The following table collects shear modulus and minimum optical phonon frequency for 7 crystals of space group C2. These are calculated values, obtained with PET-OMAD-S using UPET.

| crystal | shear modulus (GPa) | min. optical phonon at Γ (cm⁻¹) |
|---|---|---|
| TaNb2P3 | 98.5 | 109.6 |
| NbW2CN2 | 205.0 | 196.8 |
| Si2GeSn3N8 | 67.0 | 79.8 |
| Ga3In5Te8 | 15.2 | 25.1 |
| Zn4SiPb3As8 | 23.7 | 30.5 |
| Sc4AlGaN6 | 133.3 | 148.4 |
| YSc6GaN8 | 134.1 | 82.6 |

Crystals with a higher minimum optical phonon frequency tend to have a higher shear modulus as well. The tendency is not without exceptions. Compare TaNb2P3 with YSc6GaN8: the minimum optical phonon frequency of TaNb2P3, 109.6 cm⁻¹, is higher than the 82.6 cm⁻¹ of YSc6GaN8, and yet the shear modulus of TaNb2P3, 98.5 GPa, is lower than that of YSc6GaN8, 134.1 GPa. Of all the crystals listed, NbW2CN2 has the highest shear modulus, at 205.0 GPa. The lowest shear modulus belongs to Ga3In5Te8, at 15.2 GPa.